### Elastic constant C11, shear modulus, bulk modulus and lattice parameter a of crystals with the Heusler structure

I calculated the elastic constant C11, shear modulus, bulk modulus and lattice parameter a of 19 crystals with the Heusler structure with PET-OMAD-S, using UPET 0.3.1, and collected the results in the following table.

```
crystal,C11 (GPa),shear modulus (GPa),bulk modulus (GPa),a (Å)
Li2InAg,47.74,18.2,41.71,6.395
Mg2ZnAg,71.45,24.5,61.52,6.530
MgInAg2,77.52,16.1,75.54,6.645
LiZnCu2,94.03,22.9,92.38,5.778
MgScAg2,96.13,29.9,76.02,6.653
MgInNi2,123.36,33.8,114.39,6.101
LiAlAu2,124.51,36.0,102.72,6.206
LiIn2Ir,129.12,37.9,109.78,6.447
TiZnAg2,129.63,32.5,118.40,6.308
YPd2Sn,142.67,27.1,115.45,6.690
AuPd2Bi,149.16,21.8,139.68,6.567
HfGaPd2,168.90,14.9,158.36,6.340
ScNi2Sn,176.88,54.5,133.49,6.173
AlGaRu2,295.03,93.2,206.91,5.962
VInFe2,305.02,78.5,211.90,5.887
Ga2IrRu,331.13,93.0,215.85,5.999
VGaFe2,363.39,118.1,230.08,5.645
VAlFe2,394.25,129.6,222.67,5.640
TaAlRu2,416.85,133.0,237.04,6.120
```

At the top end, the shear modulus of TaAlRu2 was 133.0 GPa. At the bottom end was HfGaPd2, with a shear modulus of 14.9 GPa. I found that a higher elastic constant C11 usually went together with a higher shear modulus. The trend was broken by HfGaPd2 and MgScAg2: although the elastic constant C11 of HfGaPd2 (168.90 GPa) was higher than that of MgScAg2 (96.13 GPa), its shear modulus (14.9 GPa) was lower than that of MgScAg2 (29.9 GPa). A second departure from the tendency appeared for AuPd2Bi against MgInNi2. The higher elastic constant C11 belonged to AuPd2Bi (149.16 GPa, compared with 123.36 GPa for MgInNi2), but the shear modulus we calculated for AuPd2Bi (21.8 GPa) is lower than that for MgInNi2 (33.8 GPa). Going down the group in the series VAlFe2 129.6 GPa, VGaFe2 118.1 GPa, VInFe2 78.5 GPa, the shear modulus fell each time. The mean shear modulus was 108.7 GPa for the 3 crystals that contain iron and 43.1 GPa for the remaining ones.